**Change in volume per atom and distance to the site's neighbours of point defects in crystals that contain oxygen**

Calculations with revPBE in SIESTA 5.4.2 gave the change in volume per atom and distance to the site's neighbours of 11 point defects in crystals that contain oxygen. The table below shows the results.

| crystal | crystal structure | defect | change in volume (%) | mean distance to neighbours (Å) |
|---|---|---|---|---|
| ZrTiPb2O6 | P4mm | 16.7% Cl | 43.517 | 2.501 |
| HfWO5 | Pm | 10% N | 2.684 | 2.100 |
| Mn3O4 | I4_1/amd | Cd-doped, cell of 28 atoms | 1.820 | 2.191 |
| TaNbO5 | Pm | Zr-doped, cell of 28 atoms | 1.802 | 2.104 |
| IrO2 | P4_2/mnm | F-doped, cell of 24 atoms | 1.278 | 2.110 |
| TiO2 | P4_2/mnm | F-doped, −1.2% biaxial strain in the (001) plane, cell of 24 atoms | 0.819 | 2.145 |
| MgZn4O5 | R3m | 8.33% Ga | 0.797 | 1.942 |
| BaZr2PbO6 | Pmm2 | 8.33% F | 0.645 | 2.256 |
| Ba2LaAg3O7 | Pmmm | 14.3% N | 0.341 | 2.033 |
| ScSbO4 | I-4 | 6.25% F | -0.129 | 2.243 |
| MgZnO2 | P4/mmm | Li-doped, −1.5% biaxial strain in the (001) plane, cell of 32 atoms | -0.486 | 2.162 |

In this table, the change in volume per atom and the distance to the site's neighbours show no clear relation. The distance to the site's neighbours of ZrTiPb2O6 with 16.7% Cl is 2.501 Å. This is the largest value in the table. The distance to the site's neighbours of MgZn4O5 with 8.33% Ga is the smallest, at 1.942 Å.